PBEsol calculations in the unnamed plane-wave code supply the elastic constant C13, band gap, elastic constant C12 and elastic constant C44 for the 8 crystals that contain germanium of this table.

| crystal | structure | C13 (GPa) | band gap (eV) | C12 (GPa) | C44 (GPa) |
|---|---|---|---|---|---|
| Zr3Ti3SiGe2 | P-62m | 106.00 | 0.00 | 74.9 | 104.93 |
| TiTaGe2 | P4mm | 97.03 | 0.00 | 90.7 | 64.64 |
| Si4Ge | R-3m | 40.51 | 0.43 | 50.0 | 54.08 |
| Si7Ge5 | P3m1 | 35.85 | 0.36 | 46.6 | 52.15 |
| SiGe | R-3m | 35.45 | 0.32 | 44.8 | 50.37 |
| ZrGeN2 | P4/mmm | 111.62 | 0.00 | 143.5 | 45.99 |
| Si3Ge | P3m1 | 33.90 | 0.28 | 49.7 | 45.91 |
| AlFe6Ge2 | P-62m | 138.92 | 0.00 | 141.2 | 32.99 |

In most cases, a crystal with a larger band gap has a lower elastic constant C12. Compared with SiGe, Si4Ge has the larger band gap (0.43 eV against 0.32 eV) and still the higher elastic constant C12 (50.0 GPa against 44.8 GPa). Crystals that contain silicon, 5 in number, average 0.28 eV in band gap. The remaining ones average 0.00 eV.